Crystals that contain silicon and their calculated band gap, effective hole mass and effective electron mass

The table below contains 10 crystals that contain silicon, together with their band gap, effective hole mass and effective electron mass as calculated in SIESTA with PBE. The crystal structures had been relaxed with r2SCAN before these calculations.

| crystal | band gap (eV) | hole mass (mₑ) | electron mass (mₑ) |
|---|---|---|---|
| Si4GeSn2PbO16 (Cm) | 1.429 | 1.572 | 0.306 |
| HfSi2GeO8 (Pmmm) | 1.577 | 1.730 | 0.452 |
| Si2GeSnO8 (Pmmm) | 2.239 | 1.438 | 0.328 |
| Na2La2Si3O10 (I4/mmm) | 2.505 | 1.287 | 0.432 |
| MgCdSiGeO6 (R3) | 2.686 | 2.174 | 0.306 |
| LuInSi2O7 (C2) | 3.558 | 2.916 | 0.457 |
| ScInSi2O7 (C2) | 3.621 | 2.574 | 0.550 |
| Mg2SiSnO6 (R3) | 3.664 | 2.093 | 0.373 |
| ScAlSi2O7 (C2) | 4.526 | 2.422 | 2.132 |
| Ba3Si6N2O12 (P-3) | 4.899 | 1.880 | 0.477 |

- For HfSi2GeO8 and LuInSi2O7, the effective electron mass is nearly equal (0.452 mₑ and 0.457 mₑ), while the band gap differs markedly (1.577 eV and 3.558 eV).
- The band gap broadly follows the effective electron mass: where the effective electron mass is larger, the band gap is mostly larger too.
- An exception is found in HfSi2GeO8 and MgCdSiGeO6: although the effective electron mass of HfSi2GeO8 is larger (0.452 mₑ against 0.306 mₑ), its band gap is smaller than that of MgCdSiGeO6 (1.577 eV against 2.686 eV).

With PBE, calculated band gaps are generally smaller than the measured ones. It should be borne in mind that such calculations do not establish whether every one of these crystals can be made. Some are known only on paper.